Formation energy, density and volume per atom for a set of crystals of space group R-3m that contain nitrogen

Using PBEsol in VASP 6.6.1, we obtain the formation energy, density and volume per atom of 8 crystals of space group R-3m that contain nitrogen. The table below lists the results.

| crystal | formation energy (eV/atom) | density (g/cm³) | volume per atom (Å³) |
|---|---|---|---|
| Y2Al3N5 | -1.35 | 5.11 | 10.68 |
| TaNb2CrN4 | -1.01 | 9.86 | 10.00 |
| ZrHf5N8 | -1.77 | 9.98 | 13.03 |
| AlGa2In2N5 | -0.22 | 7.41 | 10.44 |
| Hf3V2N5 | -1.63 | 11.49 | 10.23 |
| Zr5CN4 | -1.78 | 7.25 | 12.01 |
| Hf7CN6 | -1.86 | 13.93 | 11.45 |
| Al6InN7 | -1.12 | 5.00 | 8.88 |

The formation energy is highest for AlGa2In2N5, at -0.22 eV/atom, and lowest for Hf7CN6, at -1.86 eV/atom. The formation energy and the volume per atom largely run against each other: a higher formation energy usually comes with a smaller volume per atom.

ZrHf5N8 and Hf7CN6 go against this tendency: ZrHf5N8 has the higher formation energy (-1.77 eV/atom against -1.86 eV/atom), yet its volume per atom is larger (13.03 Å³ against 11.45 Å³). For the crystals that contain aluminium, 3 in number, the mean formation energy is -0.90 eV/atom, while the remaining crystals average -1.61 eV/atom.